### Table of density and volume per atom for crystals that contain lithium

Density and volume per atom, calculated with CHGNet 0.3.0+D3(BJ) in the chgnet package, for 7 crystals that contain lithium. Values are below. Mean atomic mass here is a formula value, not an output of the runs.

| crystal | density (g/cm³) | mean atomic mass (u) | volume per atom (Å³) |
|---|---|---|---|
| Li2TaAsO6 (R3) | 5.909 | 36.57 | 10.278 |
| LiAgTe (half-Heusler) | 5.957 | 80.80 | 22.525 |
| LiCl (rock salt) | 2.193 | 21.20 | 16.049 |
| Li4TaCo3O8 (R-3m) | 5.857 | 32.09 | 9.098 |
| LiV4BiO12 (P-1) | 4.756 | 33.98 | 11.864 |
| Li2TaVO6 (R3) | 5.483 | 34.18 | 10.351 |
| LiNbO3 (R-3) | 4.419 | 29.57 | 11.110 |

LiAgTe has the largest volume per atom in the table, 22.525 Å³. Li4TaCo3O8 has the smallest, 9.098 Å³. Density shows no clear dependence on volume per atom in these rows. To get density, divide the mean atomic mass (u) by the volume per atom (Å³). Then multiply by 1.6605. The result is in g/cm³. Split the table. The 3 crystals that contain tantalum have a mean volume per atom of 9.909 Å³. The remaining ones have 15.387 Å³.